# Calculated mean nearest-neighbour distance and density of states near the Fermi level for crystals that contain tin

Using VASP and PBEsol, the mean nearest-neighbour distance and density of states near the Fermi level were calculated for 7 crystals that contain tin. The results are tabulated below.

| crystal | structure | mean nearest-neighbour distance (Å) | DOS within 0.2 eV of the Fermi level (states/eV per atom) |
|---|---|---|---|
| Si7Sn3 | R3m | 2.456 | 0.1 |
| NbSnC2 | P-3m1 | 2.104 | 0.2 |
| Cu3Ag3SnP | Pmm2 | 2.644 | 0.2 |
| Sn3P2 | Pn-3m | 2.820 | 0.3 |
| RuSnPb2O6 | C2/m | 2.110 | 0.4 |
| In3Sn2 | Fmmm | 3.242 | 0.5 |
| SrSnI2 | P-3m1 | 3.356 | 0.7 |

Among the crystals listed, SrSnI2 has the largest mean nearest-neighbour distance, at 3.356 Å, while NbSnC2 has the smallest, at 2.104 Å. A larger mean nearest-neighbour distance usually goes with a higher density of states near the Fermi level in this table. A case that does not fit is the comparison of Cu3Ag3SnP (mean nearest-neighbour distance 2.644 Å, density of states near the Fermi level 0.2 states/eV per atom) with RuSnPb2O6 (mean nearest-neighbour distance 2.110 Å, density of states near the Fermi level 0.4 states/eV per atom), where the larger mean nearest-neighbour distance is accompanied by a lower density of states near the Fermi level.